### Calculated density of states near the Fermi level and formation energy of crystals that contain molybdenum

You'll find 12 crystals that contain molybdenum listed below together with their density of states near the Fermi level and formation energy, each calculated with PBE using VASP 6.6.1.

<table>
<tr><th>crystal</th><th>DOS within 0.2 eV of the Fermi level (states/eV per atom)</th><th>formation energy (eV/atom)</th></tr>
<tr><td>TaVMoP3 (P3m1)</td><td>0.42</td><td>-0.80</td></tr>
<tr><td>Nb3Mo2C2N3 (Amm2)</td><td>0.17</td><td>-0.71</td></tr>
<tr><td>HfWMo2N4 (P2/m)</td><td>0.45</td><td>-0.63</td></tr>
<tr><td>VMo2Si6 (Fmmm)</td><td>0.35</td><td>-0.46</td></tr>
<tr><td>TiMoGe2 (P-6m2)</td><td>0.59</td><td>-0.23</td></tr>
<tr><td>Cu2MoSnSe6 (R3)</td><td>0.45</td><td>-0.20</td></tr>
<tr><td>Nb2Mo3 (C2/m)</td><td>0.55</td><td>-0.09</td></tr>
<tr><td>Nb2V3Mo3 (Pmm2)</td><td>1.03</td><td>-0.05</td></tr>
<tr><td>Nb2WMo (Cmm2)</td><td>0.66</td><td>-0.05</td></tr>
<tr><td>NbMo4 (Fmmm)</td><td>0.54</td><td>-0.05</td></tr>
<tr><td>Ru4WMo3 (P-6m2)</td><td>0.90</td><td>0.07</td></tr>
<tr><td>GaMo2 (P6_3/mmc)</td><td>0.86</td><td>0.11</td></tr>
</table>

There is a general tendency for the density of states near the Fermi level to be higher where the formation energy is higher. Take NbMo4 and TiMoGe2, which do not fit: the formation energy of NbMo4 is higher (-0.05 eV/atom, against -0.23 eV/atom for TiMoGe2), whilst its density of states near the Fermi level is lower (0.54 states/eV per atom, against 0.59 states/eV per atom).